The table lists the maximum zone-centre phonon frequency without LO shift, band gap and Poisson's ratio of 10 crystals of space group C2/m, calculated with PBE in GPAW.

| crystal | max. phonon at Γ, no LO shift (cm⁻¹) | band gap (eV) | Poisson's ratio |
|---|---|---|---|
| K5Br2Cl3 | 147 | 4.57 | 0.2658 |
| Na3Ag2Cl5 | 194 | 2.48 | 0.3479 |
| KYC4 | 1863 | 2.21 | 0.3011 |
| Na2ZnGeO4 | 578 | 1.77 | 0.2597 |
| Li2ScBiS4 | 306 | 1.59 | 0.2569 |
| Ca4TeCI2 | 426 | 0.92 | 0.2279 |
| Ca4SeCI2 | 418 | 0.91 | 0.2296 |
| Ca4CSI2 | 419 | 0.90 | 0.2314 |
| AlInCu2O4 | 682 | 0.84 | 0.3347 |
| Cu2PdPt | 233 | 0.00 | 0.3334 |

In this set, Ca4TeCI2 has the lowest Poisson's ratio, 0.2279, and Na3Ag2Cl5 the highest, 0.3479. A plot of the maximum zone-centre phonon frequency without LO shift against the Poisson's ratio would show no clear trend for this set. The 3 crystals that contain calcium have a mean Poisson's ratio of 0.2296. For the others, the mean is 0.2999.